## Values of maximum atomic spin moments in crystals of space group Pmmm

The following table gives calculated maximum atomic spin moments for 18 crystals of space group Pmmm. The calculations used r2SCAN as implemented in VASP. The calculations start from structures that had already been relaxed with PBEsol. The mean atomic mass is not a calculated result but follows directly from the chemical formula.

\begin{tabular}{lrr}
\hline
crystal & mean atomic mass (u) & max. spin moment of an atom (μB) \\
\hline
MnFePt2 & 125.24 & 3.8 \\
Mn2Ni4AuPd & 81.00 & 3.8 \\
Mn3Co2Ni7 & 57.79 & 3.5 \\
Fe3Ni5Pt4 & 103.44 & 3.4 \\
FeCoNi2Pt4 & 126.56 & 3.3 \\
FeNiPt2 & 126.17 & 3.3 \\
CdFeTeS & 81.98 & 3.3 \\
Fe2NiPt & 91.37 & 3.0 \\
Zr5CrN6 & 49.35 & 3.0 \\
MnFeNi & 56.49 & 2.9 \\
ErZrC4 & 51.09 & 2.7 \\
ErScC4 & 43.38 & 2.7 \\
ErHfC4 & 65.63 & 2.7 \\
ErTiC4 & 43.86 & 2.7 \\
Ta2NbVSe8 & 94.79 & 1.7 \\
TiNbV2O8 & 30.89 & 1.5 \\
HfNbV2O8 & 41.77 & 1.4 \\
TiV3O8 & 27.39 & 1.1 \\
\hline
\end{tabular}

Averaged over the 4 crystals that contain vanadium, the maximum atomic spin moment is 1.4 μB, compared with 3.1 μB for the remaining entries. Crystals with a higher mean atomic mass generally have a larger maximum atomic spin moment as well. Ta2NbVSe8 has a higher mean atomic mass than Zr5CrN6 (94.79 u against 49.35 u), yet its maximum atomic spin moment is smaller, at 1.7 μB against 3.0 μB.